Values of effective electron mass, band gap and effective hole mass in crystals of space group C2/c

The table covers 7 crystals of space group C2/c. Their effective electron mass, band gap and effective hole mass were obtained from calculations with PBE in CP2K. Structure relaxation was done separately, with PBEsol, before these calculations. The mean atomic mass is not a result of the calculations. It follows from the formula.

| crystal | mean atomic mass (u) | electron mass (mₑ) | band gap (eV) | hole mass (mₑ) |
|---|---|---|---|---|
| Ca2TeO5 | 36 | 0.471 | 2.5 | 2.703 |
| Sn2TeO5 | 56 | 0.430 | 1.1 | 0.962 |
| MgTeH2O5 | 26 | 0.519 | 2.7 | 2.705 |
| Cd2As3I | 96 | 0.246 | 0.8 | 0.527 |
| KSbO2 | 48 | 0.665 | 1.9 | 1.893 |
| Pb2TeO5 | 78 | 0.478 | 1.9 | 1.391 |
| Pb2TeS5 | 88 | 0.308 | 0.5 | 0.431 |

A larger band gap mostly goes with a larger effective hole mass. MgTeH2O5 has the largest effective hole mass in the table (2.705 mₑ), and Pb2TeS5 has the smallest effective hole mass (0.431 mₑ). PBE tends to underestimate band gaps relative to experiment.